## Tin-doped crystals that contain germanium: change in volume per atom, distance to the site's neighbours and gap between filled and empty levels

We report the change in volume per atom, distance to the site's neighbours and gap between filled and empty levels of 15 tin-doped crystals that contain germanium, calculated at the r2SCAN level with VASP 6.6.1.

| crystal | crystal structure | defect | change in volume (%) | mean distance to neighbours (Å) | gap between filled and empty levels (eV) |
|---|---|---|---|---|---|
| SiGe3 | P3m1 | Sn-doped, cell of 36 atoms | 1.402 | 2.577 | 0.25 |
| Si7Ge | P-43m | Sn-doped, cell of 32 atoms | 1.512 | 2.536 | 0.55 |
| GeC7 | P-43m | Sn-doped, cell of 64 atoms | 1.583 | 1.925 | 2.46 |
| Si3Ge | P-3m1 | Sn-doped, cell of 32 atoms | 1.592 | 2.517 | 0.45 |
| SiGe | Imm2 | Sn-doped, cell of 32 atoms | 1.633 | 2.537 | 0.59 |
| Si4Ge | R3m | Sn-doped, cell of 30 atoms | 1.663 | 2.534 | 0.65 |
| Co4Si3Ge | R3 | Sn-doped, cell of 32 atoms | 2.053 | 2.632 | 0.00 |
| Zn2SiGeP4 | I-4 | Sn-doped, cell of 32 atoms | 2.312 | 2.474 | 1.44 |
| Mg2Ge | antifluorite | Sn-doped, cell of 24 atoms | 2.471 | 2.836 | 0.27 |
| Si3Ge3N8 | P3 | Sn-doped, cell of 28 atoms | 2.518 | 1.997 | 3.61 |
| NaLiGeTeO6 | R3 | Sn-doped, cell of 40 atoms | 2.659 | 2.063 | 3.75 |
| SiGeO4 | P-42_1m | Sn-doped, cell of 24 atoms | 3.964 | 1.999 | 3.56 |
| Si3GeO8 | C2 | Sn-doped, cell of 24 atoms | 4.541 | 1.924 | 4.66 |
| Ga4GeO8 | C2/m | Sn-doped, cell of 26 atoms | 5.149 | 2.087 | 0.00 |
| Al4GeO8 | C2/m | Sn-doped, cell of 26 atoms | 6.735 | 2.163 | 0.00 |

Where the distance to the site's neighbours is larger, the gap between filled and empty levels is usually smaller. An exception is Sn-doped SiGe, whose distance to the site's neighbours of 2.537 Å exceeds that of Sn-doped Ga4GeO8 (2.087 Å), yet whose gap between filled and empty levels (0.59 eV) is larger than that of Sn-doped Ga4GeO8 (0.00 eV). Sn-doped GeC7 and Sn-doped Si3GeO8 have nearly equal distances to the site's neighbours (1.925 Å and 1.924 Å) but clearly different gaps between filled and empty levels (2.46 eV and 4.66 eV).